**Calculated Grüneisen parameter, elastic constant C12 and entropy at 298 K for crystals with the rock-salt structure**

16 crystals with the rock-salt structure were calculated with PET-OMAD-S in UPET 0.3.1. The table gives their Grüneisen parameter, elastic constant C12 and entropy at 298 K.

| crystal | Grüneisen parameter at 300 K | C12 (GPa) | entropy at 298 K (J/(K·mol of atoms)) |
|---|---|---|---|
| GaN | 2.467 | 187.5 | 19 |
| NiH | 1.363 | 183.9 | 15 |
| MgO | 1.607 | 97.2 | 14 |
| TiB | 1.244 | 52.2 | 16 |
| BaO | 2.063 | 42.7 | 37 |
| SnAs | 2.193 | 36.5 | 44 |
| MgSe | 1.929 | 32.4 | 34 |
| YP | 1.689 | 29.8 | 28 |
| YAs | 1.364 | 29.4 | 34 |
| InTe | 2.340 | 29.2 | 50 |
| LiCl | 2.054 | 19.9 | 29 |
| SrS | 1.494 | 18.6 | 34 |
| NaI | 1.692 | 6.2 | 50 |
| KCl | 1.633 | 6.2 | 42 |
| KBr | 1.641 | 4.8 | 49 |
| CsBr | 1.610 | 3.8 | 59 |

Crystals with a higher entropy at 298 K mostly have a lower elastic constant C12. The trend breaks for SnAs and LiCl. Although the entropy at 298 K of SnAs is higher, at 44 J/(K·mol of atoms) against 29 J/(K·mol of atoms), its elastic constant C12 of 36.5 GPa is higher than the 19.9 GPa of LiCl.